We calculated the defect formation energy and density of states near the Fermi level of 8 point defects in crystals that contain tin with rev-vdW-DF2, using Quantum ESPRESSO 7.5, and collected the results in the table below.

| crystal | crystal structure | defect | defect formation energy (eV) | DOS within 0.4 eV of the Fermi level (states/eV per atom) |
|---|---|---|---|---|
| PtSnTe4 | P2/m | Te-on-Pt antisite, cell of 24 atoms | 1.4 | 0.45 |
| WSnSe2S2 | P3m1 | Se vacancy (next to 3 W), cell of 23 atoms | 3.7 | 0.39 |
| TiSn2Se6 | C2/m | Sn vacancy, cell of 26 atoms | 1.9 | 0.37 |
| NbSnS4 | P3m1 | Sn vacancy, cell of 23 atoms | 3.0 | 0.36 |
| ReMoSn2S8 | Pmm2 | S interstitial, cell of 25 atoms | 0.7 | 0.33 |
| CdSnTeSe | R3m | Te vacancy, cell of 27 atoms | 1.3 | 0.25 |
| PtSnSe4 | P-3m1 | Pt-on-Se antisite (next to 3 Sn), cell of 24 atoms | 0.9 | 0.21 |
| ZnSnPbSe3 | P3m1 | Pb vacancy, cell of 23 atoms | 1.0 | 0.20 |

On the whole, the density of states near the Fermi level and the defect formation energy rise together, though not in every case. The Te-on-Pt antisite in PtSnTe4 and the Sn vacancy in NbSnS4 are an exception. The Te-on-Pt antisite in PtSnTe4 has a higher density of states near the Fermi level than the Sn vacancy in NbSnS4 (0.45 states/eV per atom and 0.36 states/eV per atom), but a lower defect formation energy (1.4 eV and 3.0 eV).